# Calculated Poisson's ratio and elastic constant C13 for crystals that contain iridium

The table below lists the Poisson's ratio and elastic constant C13 of 13 crystals that contain iridium, all calculated with MACE-MPA-0 in MACE 0.3.16.

\begin{tabular}{lrr}
\hline
crystal & Poisson's ratio & C13 (GPa) \\
\hline
TiIr3Ru3Mo (P4mm) & 0.274 & 215.6 \\
IrRu7 (P-6m2) & 0.255 & 205.4 \\
IrRuO4 (P-42\_1m) & 0.350 & 203.7 \\
Al6RhIr5 (P4/mmm) & 0.311 & 198.2 \\
VIr (P4/mmm) & 0.306 & 193.1 \\
TaAlIr2 (P4/mmm) & 0.301 & 192.7 \\
Co2NiIr (P4/mmm) & 0.265 & 171.9 \\
NbAl2Ir (I-4m2) & 0.363 & 155.4 \\
Ni3IrSi4 (R3) & 0.357 & 154.8 \\
CoNiIrSi6 (P3m1) & 0.383 & 144.4 \\
LiAuIr2O6 (R3) & 0.377 & 141.3 \\
CuIr (WC type) & 0.333 & 137.9 \\
Cu3Ir (P6\_3/mmc) & 0.365 & 105.3 \\
\hline
\end{tabular}

The highest elastic constant C13 belongs to TiIr3Ru3Mo (215.6 GPa), the lowest to Cu3Ir (105.3 GPa). On the whole, Poisson's ratio goes down as elastic constant C13 goes up: where the elastic constant C13 is higher, the Poisson's ratio tends to be lower. Compare IrRuO4 and Co2NiIr: IrRuO4 has an elastic constant C13 of 203.7 GPa and Co2NiIr one of 171.9 GPa, so IrRuO4 has the higher elastic constant C13. Its Poisson's ratio is higher, though: 0.350 for IrRuO4, 0.265 for Co2NiIr. Look at IrRu7 and IrRuO4: elastic constant C13 of 205.4 GPa and 203.7 GPa, nearly equal, Poisson's ratio of 0.255 and 0.350, clearly not.